Results for crystals that contain iron: transverse speed of sound and formation energy

Below are the calculated transverse speed of sound and formation energy of 15 crystals that contain iron. The calculations used MACE-MPA-0 as implemented in MACE.

| crystal | transverse speed of sound (km/s) | formation energy (eV/atom) |
|---|---|---|
| Fe2CoNi (I4/mmm) | 2.6 | 0.01 |
| Fe5CoNiPt (P4/mmm) | 2.4 | -0.03 |
| Fe2CoPt (P2/m) | 2.2 | -0.05 |
| GaFe6Ge2 (P-62m) | 2.1 | -0.05 |
| Fe3Co2Pt (P-3m1) | 2.5 | -0.06 |
| Cr4FeRu3N2 (I4/mmm) | 3.8 | -0.11 |
| InFe2Co4Si (R-3m) | 3.1 | -0.14 |
| ZnFe2Co4Si (P4/mmm) | 3.3 | -0.22 |
| ZrAlFe4 (Pmma) | 3.1 | -0.25 |
| HfFeH2 (Cmmm) | 2.3 | -0.26 |
| MnFe2CoB2 (Fmm2) | 4.3 | -0.31 |
| FeCoB2 (Imma) | 4.6 | -0.36 |
| FeCoB2 (Cc) | 4.5 | -0.37 |
| FeSeS (Pmn2_1) | 3.9 | -0.40 |
| Fe8Si7Ge (R3) | 4.3 | -0.45 |

In transverse speed of sound, the table spans from GaFe6Ge2, at 2.1 km/s, up to FeCoB2 (Imma), at 4.6 km/s. On the whole, formation energy and transverse speed of sound move in opposite directions here: where the formation energy is higher, the transverse speed of sound is mostly lower. The comparison of Cr4FeRu3N2 with HfFeH2 runs against the tendency: the formation energy of Cr4FeRu3N2 is higher (-0.11 eV/atom against -0.26 eV/atom), whereas its transverse speed of sound is higher (3.8 km/s against 2.3 km/s). The comparison of Fe2CoNi with Fe2CoPt also runs against the tendency. The formation energy of Fe2CoNi is higher (0.01 eV/atom versus -0.05 eV/atom), but its transverse speed of sound is higher (2.6 km/s versus 2.2 km/s). Among the 3 crystals that contain boron, the transverse speed of sound averages 4.5 km/s. For the remaining crystals, the average is 3.0 km/s.

Not every crystal in this set has necessarily been made, and some exist only on paper. Calculations of this kind cannot settle whether they can be.